### Table: elastic constant C33, elastic constant C12, minimum optical phonon frequency and volume per atom, crystals that contain germanium

For each of 6 crystals that contain germanium, the elastic constant C33, elastic constant C12, minimum optical phonon frequency and volume per atom were calculated with PBEsol, using GPAW 26.7.0, and are entered in the table.

| crystal | structure | C33 (GPa) | C12 (GPa) | min. optical phonon at Γ (cm⁻¹) | volume per atom (Å³) |
|---|---|---|---|---|---|
| GeSn | wurtzite | 118.13 | 35.4 | 36 | 28.4 |
| Al2GeSe | I-42d | 91.41 | 49.1 | 78 | 23.8 |
| NaGe2 | CdI2 type | 33.75 | 28.6 | 114 | 23.3 |
| Si5Ge | I-4m2 | 149.66 | 33.2 | 106 | 20.5 |
| Si3GeC2 | P3m1 | 371.38 | 32.1 | 84 | 13.0 |
| MgGeN2 | I-42d | 178.43 | 104.1 | 248 | 11.9 |

Where the volume per atom is larger, the elastic constant C33 tends to be lower. Against the trend, GeSn has an elastic constant C33 of 118.13 GPa, higher than the 33.75 GPa of NaGe2, even though its volume per atom of 28.4 Å³ is larger than the 23.3 Å³ of NaGe2. Range of elastic constant C33: from 33.75 GPa for NaGe2 up to 371.38 GPa for Si3GeC2.